Listed are 6 point defects in crystals that contain oxygen and their maximum gap near the Fermi level and maximum atomic spin moment. The calculations used PBEsol and were carried out in SIESTA. Relaxation of the structures was done earlier, using r2SCAN.

```
crystal  crystal structure                      defect  max. gap near the Fermi level (eV)  max. spin moment of an atom (μB)
Ge2SnO6                 C2  Bi-doped, cell of 36 atoms                               1.470                             0.215
SiO2              P4_12_12                    12.5% Fe                               2.450                             3.122
LiNbO3                 R3c  Lu-doped, cell of 40 atoms                               2.722                             0.641
HfPbO3                 R3c  Ag-doped, cell of 30 atoms                               2.758                             0.189
NbInO4                P2/c  Ti-doped, cell of 24 atoms                               3.003                             0.153
NbAlO4                C2/m                      25% Sn                               3.126                             0.709
```

At one end of the maximum gap near the Fermi level column stands NbAlO4 with 25% Sn with 3.126 eV. At the other end stands Bi-doped Ge2SnO6 with 1.470 eV. No clear trend links the maximum atomic spin moments to the maximum gaps near the Fermi level in these data. The 3 crystals that contain niobium have a mean maximum gap near the Fermi level of 2.950 eV. For the others, the mean is 2.226 eV.